Here we have 7 films with (010) faces that contain oxygen, and for each one the electron affinity, ionisation energy and minimum direct gap were calculated with RPBE, using SIESTA 5.4.2. All crystal structures had been relaxed with PBEsol before these calculations were run.

| crystal | crystal structure | film | electron affinity (eV) | ionisation energy (eV) | minimum direct gap (eV) |
|---|---|---|---|---|---|
| NbVO5(010) | Cm | 9.3 Å | 4.655 | 6.325 | 1.78 |
| PbSO3(010) | P2_1/m | 8.0 Å | 3.116 | 5.731 | 2.67 |
| AlInO3(010) | Cc | 6.1 Å | 4.115 | 6.284 | 2.20 |
| HfSnO4(010) | P2_1/m | 5.2 Å | 3.776 | 5.703 | 2.04 |
| TiO2(010) | P2_1/c | 7.3 Å | 3.408 | 5.337 | 1.94 |
| MgZn3O4(010) | Cm | 8.1 Å | 3.384 | 5.414 | 2.03 |
| NbGaO4(010) | Cmmm | 13.4 Å | 5.104 | 6.965 | 1.86 |

Looking across the table, a larger electron affinity tends to come with a higher ionisation energy. The tendency does not hold for every pair. TiO2(010) has the larger electron affinity (3.408 eV against 3.116 eV for PbSO3(010)), yet its ionisation energy of 5.337 eV is lower than that of PbSO3(010), at 5.731 eV. NbGaO4(010) comes out with the highest ionisation energy in the table, 6.965 eV, while TiO2(010) has the lowest, 5.337 eV.